Each row of the table is one of 10 films with (11-20) faces that contain antimony, and the columns give the band gap, ionisation energy and electron affinity. These numbers were not measured but calculated, with HSEsol in VASP. The crystal structures used here were relaxed beforehand with a different method, PBE.

```
crystal	crystal structure	film	band gap (eV)	ionisation energy (eV)	electron affinity (eV)
Lu2Sc2BiSb2P(11-20)	–	9 Å, P at the surface	0.6	4.424	3.783
AlGa2Sb2As(11-20)	P3m1	6.5 Å	0.7	5.327	4.609
InSb(11-20)	wurtzite	9.4 Å	1.4	5.216	3.769
Ga2SbAs(11-20)	P3m1	8.4 Å	1.6	5.367	3.737
Al2SbAs(11-20)	P3m1	8.4 Å	1.9	5.610	3.679
Ga4BiSbP2(11-20)	–	8 Å, Bi at the surface	1.5	5.030	3.525
AlGaSbAs(11-20)	P3m1	4.2 Å	2.3	5.847	3.577
GaInSbAs(11-20)	R3m	8.8 Å	1.3	5.169	3.825
In2SbAs(11-20)	P3m1	6.8 Å	1.3	5.449	4.162
GaInSb2(11-20)	R3m	6.8 Å	0.7	5.044	4.394
```

Among these crystals, the electron affinity is largest for AlGa2Sb2As(11-20), where it reaches 4.609 eV. It is smallest for Ga4BiSbP2(11-20), at 3.525 eV. In this table, a larger electron affinity mostly comes with a smaller band gap. We should read this as a tendency, since not every pair of crystals follows it. One exception is given by Al2SbAs(11-20) and Ga4BiSbP2(11-20), with values of electron affinity of 3.679 eV and 3.525 eV and values of band gap of 1.9 eV and 1.5 eV. Here the crystal with the larger electron affinity, Al2SbAs(11-20), has the larger band gap. We find another exception in In2SbAs(11-20) and Lu2Sc2BiSb2P(11-20). Although the electron affinity is larger for In2SbAs(11-20) (4.162 eV) than for Lu2Sc2BiSb2P(11-20) (3.783 eV), the band gap of In2SbAs(11-20), 1.3 eV, is larger than that of Lu2Sc2BiSb2P(11-20), which is 0.6 eV. It is instructive to compare Lu2Sc2BiSb2P(11-20) with InSb(11-20). Their electron affinity is almost the same (3.783 eV and 3.769 eV), yet the band gap is 0.6 eV for Lu2Sc2BiSb2P(11-20) and 1.4 eV for InSb(11-20).